For each of 9 crystals of space group P-6m2, the workflow calculated the maximum zone-centre phonon frequency without LO shift, formation energy and minimum optical phonon frequency with PBE, using VASP 6.6.1. The results are collected in the following table.

| crystal | max. phonon at Γ, no LO shift (cm⁻¹) | formation energy (eV/atom) | min. optical phonon at Γ (cm⁻¹) |
|---|---|---|---|
| ZrIn2S2N2 | 582.0 | −0.369 | −219.9 |
| Al2GaInO6 | 836.6 | −1.998 | −195.4 |
| Na4BrN | 286.4 | −0.145 | −134.5 |
| Sc2GaInO6 | 673.9 | −2.531 | −119.6 |
| AgSi3 | 209.6 | 0.466 | −80.4 |
| Sc2InCuO4 | 691.3 | −2.417 | 38.5 |
| InNi4Sb | 245.5 | −0.096 | 50.5 |
| Ca3ZnO4 | 575.7 | −2.464 | 102.3 |
| Nb3CN2 | 653.6 | −0.885 | 153.3 |

Comparing the columns shows that a lower maximum zone-centre phonon frequency without LO shift mostly accompanies a higher formation energy, even if the pattern has exceptions. A counterexample appears with Al2GaInO6 and Sc2GaInO6: with −1.998 eV/atom against −2.531 eV/atom, Al2GaInO6 has the higher formation energy, and still its maximum zone-centre phonon frequency without LO shift is higher, at 836.6 cm⁻¹ compared with 673.9 cm⁻¹. For the 4 entries that contain oxygen, the maximum zone-centre phonon frequency without LO shift averages 694.4 cm⁻¹, compared with 395.4 cm⁻¹ for all other entries.

Where the table lists a negative phonon frequency, the value should be read as imaginary, and such a frequency means the structure is not stable as given. The calculations say nothing about whether each of these crystals can be made, and a number of them exist only on paper.